Below are calculated maximum shift of a host atom and outward shift of the neighbours for 7 point defects in crystals that contain lead. The method throughout is r2SCAN, and the code is GPAW 26.7.0.

```
crystal       crystal structure                                       defect  max. shift of a host atom (Å)  mean outward shift of neighbours (Å)
Sn4PbTe5                 I4/mmm   Sn vacancy (site 2 of 2), cell of 29 atoms                           0.19                                   0.0
Li2MgPb                 Heusler                 Pb vacancy, cell of 31 atoms                           0.13                                  −0.1
PbSe                  rock salt          Se-on-Pb antisite, cell of 32 atoms                           0.00                                   0.0
Si5PbC6                      Pm    C vacancy (site 1 of 6), cell of 23 atoms                           0.56                                   0.2
Si10Ge12SnPb                 P1  Si vacancy (site 5 of 10), cell of 23 atoms                           0.45                                  −0.3
Au2Pb               cubic Laves                 Au vacancy, cell of 23 atoms                           0.09                                  −0.1
Li3Pb                     Fm-3m  Li vacancy (next to 8 Li), cell of 31 atoms                           0.13                                  −0.1
```

In this table, the outward shift of the neighbours and the maximum shift of a host atom show no clear relation to each other. No crystal in the table has a maximum shift of a host atom above that of the C vacancy in Si5PbC6 (0.56 Å) or below that of the Se-on-Pb antisite in PbSe (0.00 Å).